Point defects in crystals that contain aluminium: outward shift of the neighbours, maximum gap near the Fermi level and maximum shift of a host atom

The table below lists the outward shift of the neighbours, maximum gap near the Fermi level and maximum shift of a host atom of 16 point defects in crystals that contain aluminium, all calculated with PBEsol in VASP.

| crystal | crystal structure | defect | mean outward shift of neighbours (Å) | max. gap near the Fermi level (eV) | max. shift of a host atom (Å) |
|---|---|---|---|---|---|
| Sc3Al2N5 | C2/m | Sc vacancy (site 1 of 2), cell of 29 atoms | 0.102 | 0.94 | 0.2 |
| Al3SbAs2 | I-4m2 | Al-on-As antisite, cell of 30 atoms | 0.078 | 0.61 | 0.2 |
| ScAl2GaO6 | R3 | Sc-on-Ga antisite, cell of 40 atoms | 0.058 | 4.64 | 0.1 |
| YAl2GaN4 | P-42m | Ga-on-Al antisite, cell of 32 atoms | 0.055 | 1.74 | 0.1 |
| AlGa2As2P | Pm | As-on-P antisite (next to 3 Al and 1 Ga), cell of 24 atoms | 0.055 | 0.99 | 0.1 |
| Al2GaInN4 | Pm | Ga-on-Al antisite (site 1 of 2), cell of 32 atoms | 0.046 | 1.75 | 0.1 |
| AlInP2 | P-4m2 | P-on-Al antisite, cell of 32 atoms | 0.027 | 0.56 | 0.0 |
| Sc2AlInO6 | R3 | O vacancy (site 2 of 2), cell of 39 atoms | 0.002 | 1.94 | 0.3 |
| Al2Ga3InN6 | Pm | N vacancy (site 4 of 6), cell of 23 atoms | −0.008 | 1.24 | 0.1 |
| Mg2Al3GaO8 | Cm | O vacancy (site 1 of 8), cell of 27 atoms | −0.009 | 1.63 | 0.2 |
| Y4AlInN6 | P3m1 | In-on-Y antisite (site 4 of 4), cell of 36 atoms | −0.020 | 1.05 | 0.2 |
| AlGa3O6 | Cm | Al-on-Ga antisite (site 3 of 3), cell of 30 atoms | −0.061 | 2.74 | 0.1 |
| AlIn5As2P4 | P3m1 | Al-on-In antisite (site 4 of 5), cell of 36 atoms | −0.140 | 0.62 | 0.1 |
| AlGaIn2N4 | P3m1 | Ga-on-In antisite (site 2 of 2), cell of 32 atoms | −0.145 | 0.67 | 0.2 |
| AlBN2 | P3m1 | B-on-Al antisite, cell of 36 atoms | −0.194 | 4.11 | 0.2 |
| Al3Ga3As4P2 | P3m1 | Ga vacancy (site 2 of 3), cell of 35 atoms | −0.310 | 0.42 | 0.3 |

For these crystals, the maximum gap near the Fermi level and the maximum shift of a host atom appear to be unrelated.